### Calculated electron affinity, band gap and ionisation energy of films with (110) faces

For each of 10 films with (110) faces, the table gives the electron affinity, band gap and ionisation energy, computed with LDA using the SIESTA 5.4.2 code.

| crystal | crystal structure | film | electron affinity (eV) | band gap (eV) | ionisation energy (eV) |
|---|---|---|---|---|---|
| InSb(110) | zinc blende | 11.4 Å | 4.02 | 0.59 | 4.602 |
| GaAs(110) | zinc blende | 10.0 Å | 4.31 | 0.75 | 5.064 |
| CuBr(110) | zinc blende | 6.1 Å | 4.14 | 1.18 | 5.316 |
| Si3Ge(110) | Pmma | 6.9 Å, H-capped | 3.74 | 1.81 | 5.553 |
| ZnTe(110) | zinc blende | 10.9 Å | 3.39 | 1.91 | 5.295 |
| SiC(110) | zinc blende | 9.2 Å, H-capped | 3.29 | 1.98 | 5.265 |
| Si(110) | diamond | 3.8 Å, H-capped | 3.15 | 2.06 | 5.220 |
| CsK2I3(110) | – | 10 Å, K at the surface | 2.27 | 2.82 | 5.091 |
| NaH(110) | rock salt | 6.8 Å | 1.35 | 2.82 | 4.171 |
| CsCl(110) | – | 14 Å, Cl at the surface | 0.43 | 4.90 | 5.327 |

For band gap, CsCl(110) sits at the upper end of the table with 4.90 eV and InSb(110) at the lower end with 0.59 eV. As a loose trend, the electron affinity is smaller in those crystals whose band gap is larger. One pair that breaks the pattern is GaAs(110) and InSb(110). Although GaAs(110) has a larger band gap (0.75 eV, compared with 0.59 eV for InSb(110)), its electron affinity is larger (4.31 eV, compared with 4.02 eV).